Point defects in crystals that contain oxygen: outward shift of the neighbours, maximum shift of a host atom and gap between filled and empty levels

Below are the outward shift of the neighbours, maximum shift of a host atom and gap between filled and empty levels of 17 point defects in crystals that contain oxygen. They were calculated, not measured. The method was PBEsol, and the program was Quantum ESPRESSO.

```json
[
  {"crystal": "NaCrO2", "crystal structure": "C2/m", "defect": "Na vacancy, cell of 31 atoms", "mean outward shift of neighbours (Å)": 0.046, "max. shift of a host atom (Å)": 0.1, "gap between filled and empty levels (eV)": 0.00},
  {"crystal": "NaVO2", "crystal structure": "R-3m", "defect": "Na vacancy, +1.5% biaxial strain in the (001) plane, cell of 35 atoms", "mean outward shift of neighbours (Å)": 0.069, "max. shift of a host atom (Å)": 0.1, "gap between filled and empty levels (eV)": 0.00},
  {"crystal": "V2CoO6", "crystal structure": "C2/m", "defect": "Co-on-V antisite, cell of 27 atoms", "mean outward shift of neighbours (Å)": 0.032, "max. shift of a host atom (Å)": 0.2, "gap between filled and empty levels (eV)": 0.00},
  {"crystal": "Zr3HfO8", "crystal structure": "I-42m", "defect": "Zr vacancy (site 2 of 2), cell of 23 atoms", "mean outward shift of neighbours (Å)": 0.220, "max. shift of a host atom (Å)": 0.3, "gap between filled and empty levels (eV)": 0.00},
  {"crystal": "WMoO6", "crystal structure": "P4mm", "defect": "O vacancy (next to 1 W), cell of 31 atoms", "mean outward shift of neighbours (Å)": 0.436, "max. shift of a host atom (Å)": 0.4, "gap between filled and empty levels (eV)": 0.00},
  {"crystal": "HfTiO4", "crystal structure": "I-4m2", "defect": "Hf vacancy, cell of 29 atoms", "mean outward shift of neighbours (Å)": 0.161, "max. shift of a host atom (Å)": 0.5, "gap between filled and empty levels (eV)": 0.00},
  {"crystal": "BaTiO3", "crystal structure": "Pm", "defect": "Ti vacancy, cell of 29 atoms", "mean outward shift of neighbours (Å)": 0.187, "max. shift of a host atom (Å)": 0.3, "gap between filled and empty levels (eV)": 0.00},
  {"crystal": "HfTi2VO8", "crystal structure": "Pm", "defect": "O vacancy (site 6 of 8), cell of 23 atoms", "mean outward shift of neighbours (Å)": -0.045, "max. shift of a host atom (Å)": 0.2, "gap between filled and empty levels (eV)": 0.25},
  {"crystal": "CdO", "crystal structure": "rock salt", "defect": "O vacancy, cell of 31 atoms", "mean outward shift of neighbours (Å)": -0.017, "max. shift of a host atom (Å)": 0.0, "gap between filled and empty levels (eV)": 0.26},
  {"crystal": "LiAlO2", "crystal structure": "P4_12_12", "defect": "Al vacancy, cell of 31 atoms", "mean outward shift of neighbours (Å)": 0.176, "max. shift of a host atom (Å)": 0.3, "gap between filled and empty levels (eV)": 0.31},
  {"crystal": "ZrTiPb2O6", "crystal structure": "Pmm2", "defect": "O vacancy (next to 2 Zr), cell of 29 atoms", "mean outward shift of neighbours (Å)": 0.024, "max. shift of a host atom (Å)": 0.2, "gap between filled and empty levels (eV)": 0.66},
  {"crystal": "TiSi3O8", "crystal structure": "Cmmm", "defect": "O vacancy (site 2 of 3), cell of 23 atoms", "mean outward shift of neighbours (Å)": -0.061, "max. shift of a host atom (Å)": 0.3, "gap between filled and empty levels (eV)": 0.78},
  {"crystal": "Sr2PbO4", "crystal structure": "Pbam", "defect": "Pb-on-Sr antisite, cell of 28 atoms", "mean outward shift of neighbours (Å)": 0.025, "max. shift of a host atom (Å)": 0.1, "gap between filled and empty levels (eV)": 1.10},
  {"crystal": "ZnCdSn2O6", "crystal structure": "R3", "defect": "Cd-on-Zn antisite, cell of 40 atoms", "mean outward shift of neighbours (Å)": 0.103, "max. shift of a host atom (Å)": 0.2, "gap between filled and empty levels (eV)": 1.27},
  {"crystal": "MgZnSi2O6", "crystal structure": "R3", "defect": "Zn-on-Mg antisite, cell of 40 atoms", "mean outward shift of neighbours (Å)": 0.014, "max. shift of a host atom (Å)": 0.0, "gap between filled and empty levels (eV)": 4.45},
  {"crystal": "Si2GeO6", "crystal structure": "C2", "defect": "Si-on-Ge antisite, cell of 36 atoms", "mean outward shift of neighbours (Å)": -0.118, "max. shift of a host atom (Å)": 0.1, "gap between filled and empty levels (eV)": 4.84},
  {"crystal": "SiO2", "crystal structure": "C2", "defect": "O vacancy (site 3 of 8), cell of 23 atoms", "mean outward shift of neighbours (Å)": -0.237, "max. shift of a host atom (Å)": 0.4, "gap between filled and empty levels (eV)": 5.01}
]
```

The outward shift of the neighbours ranges from -0.237 Å for the O vacancy in SiO2 to 0.436 Å for the O vacancy in WMoO6. The outward shift of the neighbours and the gap between filled and empty levels tend to move in opposite directions. This holds for most entries. An exception appears with the Cd-on-Zn antisite in ZnCdSn2O6 and the O vacancy in HfTi2VO8. With 0.103 Å, the Cd-on-Zn antisite in ZnCdSn2O6 has the larger outward shift of the neighbours, while the O vacancy in HfTi2VO8 has -0.045 Å. The gap between filled and empty levels of the Cd-on-Zn antisite in ZnCdSn2O6, 1.27 eV, is larger than the 0.25 eV of the O vacancy in HfTi2VO8.